# C-axis product of resistivity and mean free path and degree of spin polarisation near the Fermi level across crystals of space group I4/mmm, as calculated

The c-axis product of resistivity and mean free path and degree of spin polarisation near the Fermi level shown for these 9 crystals of space group I4/mmm are calculated values, obtained with PBEsol in VASP 6.6.1.

| crystal | c-axis product of resistivity and mean free path (×10⁻¹⁶ Ω m²) | degree of spin polarisation (%) |
|---|---|---|
| Al2Co2Cu | 15.359 | 54 |
| Hf2CrCN2 | 23.074 | 21 |
| Ni2Pd | 5.486 | 77 |
| TlCo2Se2 | 32.922 | 19 |
| Fe2PdPt | 10.184 | 45 |
| LuFe2B2C | 14.694 | 60 |
| InCo2Ni | 8.770 | 73 |
| Co2NiCu | 6.988 | 72 |
| FeCo2Ni | 5.421 | 64 |

As a rule, though not without exceptions, the c-axis product of resistivity and mean free path is smaller where the degree of spin polarisation near the Fermi level is higher. The rule does not hold for every pair. InCo2Ni has a higher degree of spin polarisation near the Fermi level than FeCo2Ni (73 % against 64 %), yet a larger c-axis product of resistivity and mean free path (8.770 ×10⁻¹⁶ Ω m² against 5.421 ×10⁻¹⁶ Ω m²). Splitting the table helps: the 4 entries that contain nickel average 72 % in degree of spin polarisation near the Fermi level, the remaining ones 40 %.